**Calculated density of states near the Fermi level, degree of spin polarisation near the Fermi level and maximum atomic spin moment of crystals of three elements**

For 12 crystals of three elements, the table gives density of states near the Fermi level, degree of spin polarisation near the Fermi level and maximum atomic spin moment as calculated with rVV10 in VASP 6.6.1. Before these calculations, all structures had been relaxed with PBEsol.

```
crystal	DOS within 0.2 eV of the Fermi level (states/eV per atom)	degree of spin polarisation (%)	max. spin moment of an atom (μB)
BaMnAu2 (P4/mmm)	0.6	42.3	3.9
Fe2CoNi (Heusler)	1.5	80.5	2.6
Ti3Cr2N5 (C2/m)	0.4	17.5	2.1
TiCu2Au (P4/mmm)	0.8	24.0	0.3
AlCo2Cu2 (Imm2)	0.7	37.6	1.5
MnAlGe (P4/nmm)	0.5	55.7	1.7
Mn2CdSi (P4/mmm)	0.5	34.0	2.2
MnCoNi2 (C2/m)	1.4	0.6	2.4
MnFe2Co (Cmmm)	1.4	0.5	2.2
ThCo2Si2 (I4/mmm)	0.7	34.8	0.5
VGeSn (Fdd2)	0.7	30.6	0.6
MnAl2Ni (P4/mmm)	0.5	47.5	1.0
```

At 3.9 μB, the maximum atomic spin moment of BaMnAu2 is the largest in the table. At 0.3 μB, that of TiCu2Au is the smallest. Across this table, maximum atomic spin moment and density of states near the Fermi level are not clearly related. The 6 crystals that contain manganese have a mean maximum atomic spin moment of 2.2 μB, the others one of 1.3 μB.